For 13 films with (001) faces that contain oxygen, the ionisation energy and mean nearest-neighbour distance were calculated with PBEsol in GPAW 26.7.0. The results follow.

| crystal | crystal structure | film | ionisation energy (eV) | mean nearest-neighbour distance (Å) |
|---|---|---|---|---|
| AlNO4(001) | P2_1 | 7.9 Å | 8.19 | 1.3923 |
| GeO2(001) | P4_12_12 | 5.4 Å | 8.10 | 1.7221 |
| ZrGeO4(001) | I4_1/a | 5.3 Å | 7.44 | 1.8432 |
| YNbO4(001) | P2/c | 7.9 Å | 7.22 | 1.9237 |
| SiGeO4(001) | P2_1/c | 7.0 Å | 7.16 | 1.7123 |
| ZrO2(001) | P2_1/c | 5.2 Å | 7.13 | 1.9753 |
| ZrHfO4(001) | P2_1/c | 5.4 Å | 6.76 | 1.9595 |
| Al2O3(001) | C2/m | 10.9 Å | 6.65 | 1.7741 |
| Sc2TaNbO8(001) | Immm | 3.4 Å | 6.43 | 1.9994 |
| Ti3Se2O4(001) | – | 7 Å, Se at the surface | 6.19 | 2.0375 |
| MgO(001) | – | 10 Å, Mg at the surface | 5.27 | 2.1019 |
| Al2SiO5(001) | Cmcm | 4.5 Å | 5.27 | 1.7475 |
| Sr2TiO4(001) | I4/mmm | 6.3 Å | 4.07 | 2.1496 |

Sr2TiO4(001) shows the largest mean nearest-neighbour distance of the set, 2.1496 Å, and AlNO4(001) the smallest, 1.3923 Å. Where the ionisation energy is higher, the mean nearest-neighbour distance is mostly smaller.

Compare ZrO2(001) and Al2SiO5(001). The ionisation energy is higher for ZrO2(001) (7.13 eV) than for Al2SiO5(001) (5.27 eV), while the mean nearest-neighbour distance is larger for ZrO2(001) (1.9753 Å) than for Al2SiO5(001) (1.7475 Å). With almost equal ionisation energies, 8.19 eV for AlNO4(001) and 8.10 eV for GeO2(001), the two crystals still differ markedly in mean nearest-neighbour distance: 1.3923 Å against 1.7221 Å.